**Computed formation energy, mean nearest-neighbour distance and minimum optical phonon frequency of selected crystals of space group P4/mmm**

Here we collect calculated formation energy, mean nearest-neighbour distance and minimum optical phonon frequency for 9 crystals of space group P4/mmm. The calculations used SevenNet-0 and were run in SevenNet 0.13.0.

| crystal | formation energy (eV/atom) | mean nearest-neighbour distance (Å) | min. optical phonon at Γ (cm⁻¹) |
|---|---|---|---|
| LaLuSc2O6 | -3.1725 | 2.174 | -211 |
| LaYTi2O6 | -3.1092 | 2.120 | -238 |
| Mg2ZrHfO6 | -2.5446 | 2.204 | -242 |
| Ca2InAgO4 | -1.6933 | 2.181 | -162 |
| NbPb2BiO6 | -1.4673 | 2.253 | -240 |
| Sr2TiNbS6 | -1.3852 | 2.549 | -85 |
| Sr6SeCN2 | -0.3509 | 2.732 | -150 |
| Mn6InSnC2 | -0.0456 | 2.120 | 47 |
| Tl2PBr | -0.0225 | 3.208 | -91 |

Tl2PBr has the highest formation energy in the table (-0.0225 eV/atom), and LaLuSc2O6 the lowest (-3.1725 eV/atom). Crystals with a higher minimum optical phonon frequency mostly have a higher formation energy as well, though this is a tendency and not a strict rule. The trend does not hold for LaLuSc2O6 and Mg2ZrHfO6. The minimum optical phonon frequency is -211 cm⁻¹ for LaLuSc2O6 and -242 cm⁻¹ for Mg2ZrHfO6, while the formation energy is -3.1725 eV/atom and -2.5446 eV/atom respectively, so the formation energy of LaLuSc2O6 is lower. LaYTi2O6 and NbPb2BiO6 have nearly the same minimum optical phonon frequency (-238 cm⁻¹ and -240 cm⁻¹) but clearly different formation energies: -3.1092 eV/atom and -1.4673 eV/atom. Averaged over the 5 crystals that contain oxygen, the formation energy is -2.3974 eV/atom. For the remaining crystals the mean is -0.4511 eV/atom. When a negative frequency appears in the phonon table, it should not be taken literally. It marks an imaginary frequency, and that in turn means the structure is not stable as it stands.